## Crystals that contain cadmium and their elastic constant C44 and formation energy

Below you'll find elastic constant C44 and formation energy for 9 crystals that contain cadmium. These are calculated values. I used UPET with PET-OMat-S.

```
crystal               C44 (GPa)  formation energy (eV/atom)
CdCuGe2P4 (I-4)           39.96                     -0.0628
Cd2SbBr (R-3m)             4.04                     -0.2759
K4CdP2 (R-3m)              5.39                     -0.3657
CdSnSeS (R-3m)            23.69                     -0.4500
CdSnS2 (R-3m)             23.62                     -0.4544
Cd5HgTeSe5 (P3m1)         12.63                     -0.5161
MgZn3CdTe5 (R3m)          14.13                     -0.5369
MgCd4Hg3Se4S4 (P3m1)      13.93                     -0.5372
Zn2Cd3TeS4 (I-4m2)        23.93                     -0.6257
```

The elastic constant C44 ranges from 4.04 GPa for Cd2SbBr to 39.96 GPa for CdCuGe2P4. Sorting by formation energy doesn't put the elastic constants C44 in any clear order.